**A table of point defects in crystals that contain ruthenium with their density of states near the Fermi level and substitution energy**

Calculations with PBEsol in the unnamed plane-wave code give the density of states near the Fermi level and substitution energy for the 15 point defects in crystals that contain ruthenium in the table below.

\begin{tabular}{lrrrr}
\hline
crystal & crystal structure & defect & DOS within 0.4 eV of the Fermi level (states/eV per atom) & substitution energy (eV) \\
\hline
NbAlRu2 & Heusler & Fe-doped, cell of 32 atoms & 0.1 & 0.595 \\
Ru2B3 & P6\_3/mmc & Ga-doped, cell of 40 atoms & 0.2 & 2.186 \\
Al2CuRu & P4/mmm & Sn-doped, cell of 32 atoms & 0.3 & 1.298 \\
Al12CuRu & Amm2 & Cd-doped, cell of 56 atoms & 0.4 & 0.453 \\
Ba4LaRu3O12 & C2/m & Fe-doped, cell of 40 atoms & 0.4 & -0.833 \\
YRu2Si2 & I4/mmm & Ca-doped, cell of 25 atoms & 0.5 & 1.128 \\
Ta2RuW & P4/mmm & Hf-doped, cell of 32 atoms & 0.5 & -0.207 \\
MnRu2Sb & Heusler & Cr-doped, cell of 32 atoms & 0.5 & 0.317 \\
BaRuO3 & R-3m & F-doped, cell of 30 atoms & 0.5 & -0.683 \\
IrRuSi2 & P4/mmm & In-doped, cell of 32 atoms & 0.7 & 3.623 \\
Ru & fcc & Pd-doped, cell of 27 atoms & 1.0 & 0.185 \\
Pt3Ru2 & R-3m & Au-doped, cell of 35 atoms & 1.0 & 0.337 \\
Rh2Ru5 & C2/m & Au-doped, cell of 35 atoms & 1.0 & 0.689 \\
NbRu3 & Cu3Au type & Hf-doped, cell of 32 atoms & 1.1 & -0.158 \\
VRu & CsCl type & Mo-doped, cell of 32 atoms & 1.3 & 0.897 \\
\hline
\end{tabular}

In this table, the substitution energy and the density of states near the Fermi level show no clear relation to each other. Of all the crystals in the table, In-doped IrRuSi2 has the highest substitution energy, 3.623 eV, and Fe-doped Ba4LaRu3O12 the lowest, −0.833 eV.

Each defect is neutral, and its energy assumes that atoms are exchanged with the pure elements.